We run UPET with PET-OMat-S on 13 silver-doped crystals that contain selenium and report their calculated substitution energy and change in volume per atom in the table.

```
crystal      crystal structure                      defect  substitution energy (eV)  change in volume (%)
ZnCd3Se2S2                P3m1  Ag-doped, cell of 32 atoms                      1.25                  0.98
MgZn4BeSe6                P3m1  Ag-doped, cell of 36 atoms                      1.67                  0.91
ZnCdTeSe                   R3m  Ag-doped, cell of 28 atoms                      1.16                  0.83
MgSe               zinc blende  Ag-doped, cell of 54 atoms                      2.50                  0.31
MgPbSe2                   R-3m  Ag-doped, cell of 28 atoms                      2.38                  0.31
Al2CdSe4                   I-4  Ag-doped, cell of 35 atoms                      1.25                 -0.04
MgCdSeS                   P3m1  Ag-doped, cell of 36 atoms                      1.37                 -0.26
CdSe                 rock salt  Ag-doped, cell of 32 atoms                      1.10                 -0.55
ZnCd2HgSe4                  Cm  Ag-doped, cell of 32 atoms                      0.42                 -0.69
Hg4TeSe3                  P3m1  Ag-doped, cell of 32 atoms                      0.26                 -1.11
Ge2Sn4Te5Se               P3m1  Ag-doped, cell of 36 atoms                      0.44                 -1.84
Ge3SnTe3Se                  Pm  Ag-doped, cell of 32 atoms                      0.40                 -1.86
SnPb5Se6                  P2/m  Ag-doped, cell of 24 atoms                      1.18                 -2.64
```

The table places Ag-doped MgSe at the top in substitution energy, with 2.50 eV, and Ag-doped Hg4TeSe3 at the bottom, with 0.26 eV. Where the substitution energy is higher, the change in volume per atom is usually larger too. Ag-doped MgCdSeS and Ag-doped ZnCdTeSe run against this tendency: Ag-doped MgCdSeS has the higher substitution energy of the two (1.37 eV against 1.16 eV), yet its change in volume per atom, -0.26 %, is smaller than that of Ag-doped ZnCdTeSe, 0.83 %. The mean substitution energy reaches 1.98 eV among the 4 crystals that contain magnesium and 0.83 eV among the rest. The substitution energy barely separates Ag-doped ZnCdTeSe (1.16 eV) from Ag-doped SnPb5Se6 (1.18 eV), yet their change in volume per atom differs clearly, at 0.83 % and -2.64 %.

The study treats neutral defects only and takes the pure elements as the source and sink of exchanged atoms.